The table below covers 10 lead-doped crystals. The maximum atomic spin moment and gap between filled and empty levels in it were calculated with LDA, using CP2K. Just so it's clear, the relaxation of the structures was done earlier, with PBEsol.

| crystal | crystal structure | defect | max. spin moment of an atom (μB) | gap between filled and empty levels (eV) |
|---|---|---|---|---|
| TlPF6 | R-3m | Pb-doped, −1% biaxial strain in the (0001) plane, cell of 32 atoms | 0.985 | 0.28 |
| LaYAl2O6 | R32 | Pb-doped, cell of 40 atoms | 0.473 | 0.27 |
| ScGaBi2O6 | R3 | Pb-doped, cell of 40 atoms | 0.268 | 0.20 |
| Sc3InO6 | R3 | Pb-doped, cell of 40 atoms | 0.379 | 0.17 |
| NaScO2 | R-3m | Pb-doped, cell of 28 atoms | 0.404 | 0.11 |
| Al3InO6 | R3 | Pb-doped, cell of 40 atoms | 0.429 | 0.00 |
| NaZnAs | P4/nmm | Pb-doped, cell of 24 atoms | 0.000 | 0.00 |
| GaAl3N4 | P-42m | Pb-doped, −3% biaxial strain in the (001) plane, cell of 32 atoms | 0.331 | 0.00 |
| ScAlIn2O6 | R3 | Pb-doped, cell of 40 atoms | 0.396 | 0.00 |
| LaFeBi2O6 | R3 | Pb-doped, cell of 40 atoms | 4.081 | 0.00 |

For maximum atomic spin moment, the two ends are Pb-doped LaFeBi2O6 at 4.081 μB and Pb-doped NaZnAs at 0.000 μB. For maximum atomic spin moment and gap between filled and empty levels, there's no clear pattern across the table.